# Results for films with (001) faces: mean nearest-neighbour distance, ionisation energy and surface energy

The table below lists mean nearest-neighbour distance, ionisation energy and surface energy for 12 films with (001) faces, all calculated with PBE in GPAW 26.7.0.

```
crystal       crystal structure    film  mean nearest-neighbour distance (Å)  ionisation energy (eV)  surface energy (J/m²)
YN(001)               rock salt   9.8 Å                                2.346                     3.2                  0.987
CuP2(001)                P2_1/c  13.9 Å                                2.230                     5.3                  1.134
AgBr(001)             rock salt  11.7 Å                                2.867                     5.5                  0.108
AlN(001)              rock salt   8.1 Å                                2.026                     4.8                  1.326
PtSiS(001)                P2_13  11.7 Å                                2.268                     5.5                  1.067
ZrSiO4(001)              I4_1/a   8.0 Å                                1.750                     7.4                  0.839
MgTi2O5(001)               Cmcm  15.2 Å                                1.871                     6.1                  1.071
TiGe2O6(001)                 C2  17.6 Å                                1.778                     8.1                  0.421
GeO2(001)              P4_12_12  11.0 Å                                1.755                     8.1                  1.415
NaMnF4(001)              P2_1/c   8.4 Å                                1.927                     6.6                  0.239
SiGeO4(001)              P2_1/c   9.4 Å                                1.746                     7.1                  1.460
ZnO(001)              rock salt  10.8 Å                                2.150                     5.2                  0.620
```

For mean nearest-neighbour distance, the range runs from 1.746 Å for SiGeO4(001) up to 2.867 Å for AgBr(001). In most cases a higher ionisation energy goes along with a smaller mean nearest-neighbour distance. AgBr(001) and AlN(001) are a case where it does not hold. AgBr(001) has 5.5 eV for ionisation energy and AlN(001) has 4.8 eV, yet the mean nearest-neighbour distance of AgBr(001) is larger, at 2.867 Å against 2.026 Å.